## Table of outward shift of the neighbours and defect formation energy for arsenic vacancies

For 20 arsenic vacancies we calculated the outward shift of the neighbours and defect formation energy with PBEsol, using VASP, and the results are collected in the following table.

```
crystal      crystal structure                                                                  defect  mean outward shift of neighbours (Å)  defect formation energy (eV)
Sr2AsF                  P4/mmm     As vacancy, −3% biaxial strain in the (001) plane, cell of 31 atoms                                  0.07                           3.8
Al4SbAs2P                  I-4                              As vacancy (site 2 of 2), cell of 31 atoms                                 -0.24                           3.6
TiAs                  P6_3/mmc                              As vacancy (site 1 of 2), cell of 31 atoms                                 -0.02                           3.6
AlGaInAs3                 Imm2                    As vacancy (next to 2 Al and 2 Ga), cell of 29 atoms                                 -0.20                           3.6
AlInAs2                  P-4m2   As vacancy, +2.4% biaxial strain in the (001) plane, cell of 31 atoms                                 -0.15                           3.2
AlGa5As4P2                  R3                    As vacancy (next to 1 Al and 3 Ga), cell of 23 atoms                                 -0.31                           3.2
Mg3AsP                    Pmm2                                            As vacancy, cell of 29 atoms                                 -0.03                           3.1
Ga5As4P                    R3m                              As vacancy (site 1 of 4), cell of 29 atoms                                 -0.29                           3.1
AlGa2As3                  P3m1                             As vacancy (next to 4 Ga), cell of 23 atoms                                 -0.19                           3.0
Ga4SbAs2P                 Pmm2                              As vacancy (site 2 of 2), cell of 31 atoms                                 -0.50                           3.0
AlInSbAs                   R3m                    As vacancy (next to 3 Al and 1 In), cell of 31 atoms                                 -0.26                           2.9
ZnSiAs2                  I-42d                                            As vacancy, cell of 31 atoms                                  0.02                           2.8
Al3In2SbAs4                R3m                              As vacancy (site 3 of 4), cell of 29 atoms                                 -0.33                           2.6
Al3Ga2InAs6                 Pm                              As vacancy (site 5 of 6), cell of 23 atoms                                 -0.21                           2.4
Si3As4                   P-43m                                            As vacancy, cell of 27 atoms                                 -0.50                           2.1
ZnSiSbAs                   R3m                                            As vacancy, cell of 27 atoms                                  0.03                           2.1
SrSn2As2                  R-3m  As vacancy, +1.6% biaxial strain in the (0001) plane, cell of 34 atoms                                 -0.06                           2.0
In3Sb2As                  P3m1                                            As vacancy, cell of 23 atoms                                 -0.28                           2.0
GaIn3As2P2                  Pm                    As vacancy (next to 1 Ga and 3 In), cell of 31 atoms                                 -0.18                           1.8
SbAs                       R3m                                            As vacancy, cell of 31 atoms                                 -0.19                           1.4
```

The defect formation energy does not follow the outward shift of the neighbours in any obvious direction for this set.